For 6 crystals of space group I-4 that contain oxygen, we calculated the density, effective hole mass and bulk modulus with PBEsol, using Quantum ESPRESSO. The results are collected in the following table.

```
crystal     density (g/cm³)  hole mass (mₑ)  bulk modulus (GPa)
AlPO4                  2.18            3.94                19.7
BaMo2PbO8              5.91            2.50                69.3
ZrHfTiGeO8             6.86            2.03               221.2
ZrHfSiGeO8             6.87            1.47               238.4
BaW2PbO8               7.43            2.84                69.1
WMoPb2O8               7.73            1.36                75.2
```

Of all crystals here, AlPO4 comes out with the lowest bulk modulus, 19.7 GPa. At the other end is ZrHfSiGeO8, with 238.4 GPa. In most cases, the crystal with the larger effective hole mass has the lower bulk modulus. ZrHfTiGeO8 and WMoPb2O8 go against this tendency. With an effective hole mass of 2.03 mₑ, ZrHfTiGeO8 is above WMoPb2O8 (1.36 mₑ), while the bulk modulus of ZrHfTiGeO8, 221.2 GPa, is higher than that of WMoPb2O8, 75.2 GPa. Averaged over the 3 crystals that contain lead, the bulk modulus is 71.2 GPa. For the remaining crystals the mean is 159.8 GPa.